We calculated the gap between filled and empty levels and defect formation energy of 12 point defects in crystals that contain selenium with PBE+D3(BJ), using CP2K 2026.2, and collected the results in the table.

\begin{tabular}{lrrrr}
\hline
crystal & crystal structure & defect & gap between filled and empty levels (eV) & defect formation energy (eV) \\
\hline
Sb2SeSI2 & P2\_1/m & Se-on-S antisite, cell of 24 atoms & 1.223 & 0.187 \\
SbSeI & Pnma & I-on-Se antisite, cell of 24 atoms & 0.000 & 0.824 \\
Sb2Te2Se & R3m & Te-on-Sb antisite (next to 6 Te), cell of 35 atoms & 0.000 & 0.898 \\
GeSn2Se6 & C2/m & Se vacancy (next to 1 Ge and 2 Sn), cell of 26 atoms & 0.000 & 0.972 \\
As4Se3S3 & – & Se vacancy (site 3 of 3), sheet, cell of 29 atoms & 0.992 & 1.288 \\
Se & P3\_121 & Cu interstitial, cell of 28 atoms & 0.000 & 1.433 \\
BiSbTe2Se & Pm & Se interstitial, cell of 31 atoms & 0.033 & 1.606 \\
Ga2TeSe & P-6m2 & Se interstitial, cell of 33 atoms & 0.389 & 1.746 \\
Ga4TeSe3 & P3m1 & Te vacancy, cell of 31 atoms & 0.156 & 1.958 \\
Sb2Se3 & R-3m & Se interstitial, cell of 36 atoms & 0.079 & 2.455 \\
GaInSeS & R3m & S vacancy, cell of 27 atoms & 0.489 & 3.327 \\
Zn3Se2S & P6\_3mc & Zn vacancy (next to 3 S and 1 Se), cell of 35 atoms & 0.000 & 3.691 \\
\hline
\end{tabular}

Start with the extremes: the defect formation energy is highest for the Zn vacancy in Zn3Se2S, at 3.691 eV, and lowest for the Se-on-S antisite in Sb2SeSI2, at 0.187 eV. Sorting by gap between filled and empty levels does not sort the crystals by defect formation energy in any clear way, so the two seem unrelated in this table.